Calculations with PET-OMat-S in UPET 0.3.1 give the maximum zone-centre phonon frequency without LO shift and elastic constant C12 of 12 crystals of space group R3m, collected in the table.

| crystal | max. phonon at Γ, no LO shift (cm⁻¹) | C12 (GPa) |
|---|---|---|
| Be3HgSe2S2 | 602.02 | 32.23 |
| YAlAsP | 331.41 | 34.79 |
| Si7Ge4C3 | 785.10 | 46.77 |
| CuSbS2 | 297.94 | 53.86 |
| Ti2AlNi2Sb | 317.29 | 68.05 |
| Ga5AsN4 | 644.98 | 70.32 |
| CuRuTeSe | 172.56 | 74.53 |
| Si6SnC7 | 898.73 | 85.52 |
| Co2PtRuSi8 | 367.15 | 105.93 |
| Nb3V3Fe2 | 280.00 | 140.16 |
| Hf3V2CN4 | 634.37 | 149.26 |
| W3Mo4 | 214.69 | 192.17 |

The maximum zone-centre phonon frequency without LO shift varies without a discernible dependence on the elastic constant C12. At the extremes of elastic constant C12 lie W3Mo4, with 192.17 GPa, and Be3HgSe2S2, with 32.23 GPa.